Calculations with r2SCAN in VASP were carried out for 7 crystals of space group I-4, and the resulting volume per atom and band gap are tabulated below. The mean atomic mass is included for reference. It is fixed by the formula and does not come from the calculations.

```
crystal      volume per atom (Å³)  mean atomic mass (u)  band gap (eV)
CuAgHgPbS4                  23.77                    88          0.000
CdAg2SnSe4                  28.07                    95          0.318
NaBeAgSnSe4                 25.24                    72          0.599
AlAgSnTe4                   33.94                   109          0.899
Ga2HgS4                     22.87                    67          2.053
ScZn2PN4                    11.35                    33          2.571
Sc2CdO4                     17.06                    38          3.280
```

The largest band gap in the table is found for Sc2CdO4, at 3.280 eV, and the smallest band gap for CuAgHgPbS4, at 0.000 eV. If the crystals are compared pairwise, the one with the larger band gap mostly has the lower mean atomic mass. The trend does not hold for AlAgSnTe4 and CuAgHgPbS4: although AlAgSnTe4 has the larger band gap of the two (0.899 eV against 0.000 eV), its mean atomic mass of 109 u is higher than the 88 u of CuAgHgPbS4. A mean band gap of 0.454 eV is obtained for the 4 crystals that contain silver, and one of 2.635 eV for the rest.